Density and formation energy for a set of crystals that contain bromine

The table lists the density and formation energy of 13 crystals that contain bromine, calculated with revPBE+D3(BJ) in CP2K. The mean atomic mass in the table is not a result of the calculations but follows directly from the chemical formula.

```
crystal                    density (g/cm³)  mean atomic mass (u)  formation energy (eV/atom)
K3BrCl2 (P-6m2)                      2.230                    45                      -2.102
RbBr (rock salt)                     3.236                    83                      -2.042
Cs2Li2Br3Cl (P4mm)                   3.527                    69                      -1.970
Na3BrCl2 (P-6m2)                     2.575                    37                      -1.927
Rb2InAgBrCl5 (I4mm)                  3.681                    65                      -1.502
Cs2LiSbBr6 (P4/mmm)                  4.138                    87                      -1.501
KPbBr3 (cubic perovskite)            3.920                    97                      -1.422
Rb2CdSnIBr5 (Pmmm)                   4.090                    93                      -1.414
Rb2SnPbIBr5 (Pmmm)                   4.059                   102                      -1.411
CsPbI2Br (P4/mmm)                    4.671                   135                      -1.409
CsPbI2Br (Pmmm)                      4.917                   135                      -1.396
Rb2InAgBr6 (Fm-3m)                   4.359                    87                      -1.380
Rb2GeSnIBr5 (Pmmm)                   3.950                    89                      -1.354
```

On the whole, the mean atomic mass and the density rise together: where the mean atomic mass is higher, the density is mostly higher too. The trend does not hold everywhere. Compared with Cs2LiSbBr6, KPbBr3 has a higher mean atomic mass (97 u against 87 u), but its density is lower (3.920 g/cm³ against 4.138 g/cm³). Each atom of KPbBr3 occupies 41.17 Å³ on average, while in Cs2LiSbBr6 the figure is 35.07 Å³. Because density is the mean atomic mass divided by the volume per atom, this makes KPbBr3 the less dense of the two, even though its atoms are heavier. Rb2SnPbIBr5 and Rb2InAgBr6 also go against the trend. Rb2SnPbIBr5 has the higher mean atomic mass of the two, 102 u against 87 u, and still its density is lower, with 4.059 g/cm³ for Rb2SnPbIBr5 and 4.359 g/cm³ for Rb2InAgBr6. Despite heavier atoms, Rb2SnPbIBr5 has the lower density, since they take up more space (41.86 Å³ per atom against 33.25 Å³ for Rb2InAgBr6). With density defined as mean atomic mass over volume per atom, the volume difference settles the comparison.